**Mean nearest-neighbour distance, Young's modulus, formation energy and bulk modulus for crystals of space group Pmc2_1**

Each of the 7 crystals of space group Pmc2_1 below appears with its mean nearest-neighbour distance, Young's modulus, formation energy and bulk modulus, computed with PET-MAD-S 1.6 in UPET 0.3.1.

```
crystal  mean nearest-neighbour distance (Å)  Young's modulus (GPa)  formation energy (eV/atom)  bulk modulus (GPa)
In2PN                                  2.274                    104                     -0.1503               91.60
GaAlP2                                 2.363                    121                     -0.6212               80.67
ZrSiC2                                 1.958                    149                     -0.2191              162.60
Ga2PN                                  2.074                    174                     -0.4129              118.93
Al2PN                                  2.031                    186                     -0.9614              132.51
Al4RuOs                                2.579                    256                     -0.6308              167.25
HfVB2                                  2.077                    416                     -0.8224              200.07
```

On the whole, the formation energy runs against the Young's modulus, with a higher Young's modulus usually accompanied by a lower formation energy. One case against the tendency: ZrSiC2, with a higher Young's modulus than GaAlP2 (149 GPa against 121 GPa), has a formation energy of -0.2191 eV/atom, which is higher than the -0.6212 eV/atom of GaAlP2. A mean formation energy of -0.7378 eV/atom holds for the 3 crystals that contain aluminium, against -0.4012 eV/atom for all others. The formation energy ranges from -0.9614 eV/atom for Al2PN to -0.1503 eV/atom for In2PN. Replacing one element by the next heavier member of its group raises the formation energy each time: Al2PN -0.9614 eV/atom, Ga2PN -0.4129 eV/atom, In2PN -0.1503 eV/atom.